# Formation energy and density of crystals of space group P3m1

The table below lists the formation energy and density of 11 crystals of space group P3m1, calculated with PBEsol in VASP. The column for the mean atomic mass requires no calculation, as it is given by the formula of each crystal. We should keep in mind that such calculations say nothing about whether every one of these crystals can be made. Some of them are known only on paper.

\begin{tabular}{lrrr}
\hline
crystal & formation energy (eV/atom) & mean atomic mass (u) & density (g/cm³) \\
\hline
Zn2Hg2As2BrCl & -0.2691 & 100 & 6.30 \\
Sc2AlGaSb4 & -0.1797 & 84 & 4.36 \\
NiRu2Mo2Si4 & -0.0769 & 63 & 6.97 \\
Ge2Sn9C & 0.3231 & 102 & 5.74 \\
Zn5NiO6 & -1.3155 & 40 & 5.69 \\
TaNbAs2 & 0.1192 & 106 & 9.74 \\
MgMoN2 & -0.6994 & 37 & 6.28 \\
AlGa3In4P8 & -0.2944 & 59 & 4.32 \\
AlPbP & -0.1552 & 88 & 5.80 \\
ZrSi4C5 & -0.1100 & 26 & 3.83 \\
TiSi3O8 & -2.8969 & 22 & 1.92 \\
\hline
\end{tabular}

In the table, TaNbAs2 has the highest density and TiSi3O8 the lowest, with values of 9.74 g/cm³ and 1.92 g/cm³ respectively. In most cases, a crystal with a higher density also has a higher mean atomic mass, though this should be read as a tendency rather than a strict rule.

The tendency does not hold for NiRu2Mo2Si4 and Ge2Sn9C. With a higher density (6.97 g/cm³ against 5.74 g/cm³), NiRu2Mo2Si4 still has a lower mean atomic mass (63 u against 102 u). Here Ge2Sn9C is less dense than NiRu2Mo2Si4 in spite of its heavier atoms. The explanation is the volume per atom, 29.54 Å³ for Ge2Sn9C against 14.96 Å³ for NiRu2Mo2Si4, since density is the mean atomic mass divided by this volume.